### Table of bulk modulus and maximum zone-centre phonon frequency without LO shift: crystals of space group P3m1

This table holds calculated bulk modulus and maximum zone-centre phonon frequency without LO shift for 14 crystals of space group P3m1. The calculations were done in GPAW at the PBE level. Whether each of these crystals can be made is not something these calculations answer. Some of them exist only on paper.

| crystal | bulk modulus (GPa) | max. phonon at Γ, no LO shift (cm⁻¹) |
|---|---|---|
| Na3Li3As2 | 26.9 | 330 |
| AlGa2As3 | 64.4 | 354 |
| BeCd2SeS2 | 55.7 | 589 |
| Cd2AsCl | 25.0 | 195 |
| AlIn2AsP2 | 61.5 | 411 |
| ZnSnAs2 | 50.0 | 227 |
| Ga2BiAs | 45.2 | 233 |
| Ga3SbAs2 | 55.3 | 251 |
| GaAlSb2 | 47.7 | 306 |
| BaZn2TeC | 50.8 | 503 |
| YScInN3 | 165.9 | 570 |
| AlInSbP | 53.0 | 392 |
| SrAlCdSi2 | 51.0 | 311 |
| InBSbP | 70.5 | 642 |

Of the crystals in the table, InBSbP has the highest maximum zone-centre phonon frequency without LO shift (642 cm⁻¹) and Cd2AsCl the lowest (195 cm⁻¹). Crystals with a higher bulk modulus mostly have a higher maximum zone-centre phonon frequency without LO shift as well. The tendency does not hold for AlGa2As3 and BaZn2TeC. With 64.4 GPa against 50.8 GPa, AlGa2As3 has the higher bulk modulus, but with 354 cm⁻¹ against 503 cm⁻¹, its maximum zone-centre phonon frequency without LO shift is lower. ZnSnAs2 and Na3Li3As2 form a further exception. Of the two, ZnSnAs2 has the higher bulk modulus, 50.0 GPa versus 26.9 GPa for Na3Li3As2. Its maximum zone-centre phonon frequency without LO shift, however, is lower: 227 cm⁻¹ for ZnSnAs2 and 330 cm⁻¹ for Na3Li3As2. The bulk modulus hardly differs between ZnSnAs2 (50.0 GPa) and BaZn2TeC (50.8 GPa), while the maximum zone-centre phonon frequency without LO shift does: 227 cm⁻¹ for ZnSnAs2, 503 cm⁻¹ for BaZn2TeC. The 7 crystals that contain arsenic have a mean maximum zone-centre phonon frequency without LO shift of 286 cm⁻¹. For the others, the mean is 473 cm⁻¹.